### Results for crystals of four elements: band gap and formation energy

Using ABINIT with PBEsol, we computed the band gap and formation energy of 12 crystals of four elements. The table gives the values. Unlike the other columns, the mean atomic mass followed directly from the formula.

| crystal | mean atomic mass (u) | band gap (eV) | formation energy (eV/atom) |
|---|---|---|---|
| Sn2Bi2Te4Se (Cm) | 138.3 | 0.000 | -0.221 |
| AgH2ClO (Cmcm) | 32.3 | 1.617 | -0.773 |
| LuGaIn2O6 (R3) | 57.0 | 2.062 | -2.142 |
| ZnAlInO4 (Imma) | 38.7 | 2.188 | -2.067 |
| MgZn3SeS3 (P3m1) | 49.4 | 1.591 | -0.917 |
| YSc2In2N5 (Immm) | 47.8 | 1.167 | -1.109 |
| MgSnSeC (R3m) | 58.5 | 0.000 | 0.405 |
| ZrSi5SnC5 (Cm) | 34.2 | 0.000 | 0.125 |
| Ti2TaNbB8 (Pmmm) | 38.0 | 0.000 | -0.961 |
| HfTi2GeO8 (Pm) | 39.6 | 2.937 | -2.802 |
| ScAlIn2N4 (P2/m) | 44.7 | 0.942 | -0.684 |
| GaIn3BiP3 (Pmm2) | 89.5 | 0.000 | -0.109 |

MgSnSeC came out with the highest formation energy, 0.405 eV/atom, while HfTi2GeO8 had the lowest formation energy, -2.802 eV/atom. There was a general trend in the table for the formation energy to be lower when the band gap was larger. The trend did not hold for ScAlIn2N4 and Ti2TaNbB8: ScAlIn2N4 had the larger band gap (0.942 eV, against 0.000 eV for Ti2TaNbB8), but its formation energy, -0.684 eV/atom, was higher than that of Ti2TaNbB8, -0.961 eV/atom. With PBEsol, calculated band gaps usually come out smaller than measured values.